Point defects in crystals that contain aluminium: maximum gap near the Fermi level and distance to the site's neighbours

The table lists the maximum gap near the Fermi level and distance to the site's neighbours of 10 point defects in crystals that contain aluminium. All values were calculated with PBEsol in VASP 6.6.1.

```
crystal     crystal structure                                                               defect  max. gap near the Fermi level (eV)  mean distance to neighbours (Å)
Al6SbAs4P                C222                                                               25% Te                               0.746                           2.7324
AlInCu2O4                C2/m                                                               25% Cl                               0.226                           2.6410
Al4GaSb3P2                R3m                                           As-doped, cell of 30 atoms                               0.239                           2.5301
AlAs                     Imm2  Zn-doped, −1.5% biaxial strain in the (110) plane, cell of 32 atoms                               1.089                           2.4236
Al5As4P                 I-4m2                                           Be-doped, cell of 50 atoms                               1.247                           2.2707
ScAl3O6                    R3                                           Ge-doped, cell of 40 atoms                               2.924                           2.1128
InAlN2                    R3m                                           Sn-doped, cell of 28 atoms                               0.781                           2.0713
GaAlN2                   P3m1                                            O-doped, cell of 36 atoms                               2.486                           1.9874
Al3GaO6                    R3                                                             8.33% Si                               4.312                           1.8281
TaAlO4                   Cmmm                                           Si-doped, cell of 24 atoms                               1.246                           1.8140
```

Crystals with a larger distance to the site's neighbours mostly have a smaller maximum gap near the Fermi level. Compare Ge-doped ScAl3O6 and Si-doped TaAlO4. The distance to the site's neighbours is larger for Ge-doped ScAl3O6, 2.1128 Å against 1.8140 Å. Still, the maximum gap near the Fermi level of Ge-doped ScAl3O6 is larger, 2.924 eV against 1.246 eV. Al3GaO6 with 8.33% Si and Si-doped TaAlO4 are almost alike in distance to the site's neighbours, with 1.8281 Å and 1.8140 Å. In maximum gap near the Fermi level they are clearly apart, with 4.312 eV and 1.246 eV.